### Calculated density of states near the Fermi level and surface energy of films that contain tantalum

The following table collects calculated values of the density of states near the Fermi level and surface energy for 11 films that contain tantalum. Each value was obtained with PBE, as implemented in FLEUR.

```
crystal       crystal structure    film  DOS within 0.2 eV of the Fermi level (states/eV per atom)  surface energy (J/m²)
TaB(110)              rock salt  11.4 Å                                                        0.5                  4.099
TaWMo(010)                 Cmmm   6.8 Å                                                        1.1                  3.115
TaW(010)                   Cmmm   6.9 Å                                                        0.9                  2.832
TaCo3(111)           Cu3Au type  10.5 Å                                                        1.4                  2.740
TaNbRu2(110)             P4/mmm   6.5 Å                                                        0.9                  2.364
TiTaRu2(110)             P4/mmm   8.8 Å                                                        0.8                  2.261
TaPd3(100)               I4/mmm   7.9 Å                                                        0.8                  2.082
TiTaSi2(100)               Immm   7.1 Å                                                        0.7                  1.993
TaAl3(100)               I4/mmm   7.7 Å                                                        0.5                  1.982
TiTaC2(110)              P4/mmm   4.4 Å                                                        0.4                  1.787
ZrTaC2(110)              P4/mmm   6.9 Å                                                        0.3                  1.430
```

Crystals with a higher surface energy tend to have a higher density of states near the Fermi level as well. The tendency does not hold for TaB(110) and TaNbRu2(110). Of the two, TaB(110) has the higher surface energy, at 4.099 J/m² compared with 2.364 J/m². Its density of states near the Fermi level, however, is lower: 0.5 states/eV per atom compared with 0.9 states/eV per atom.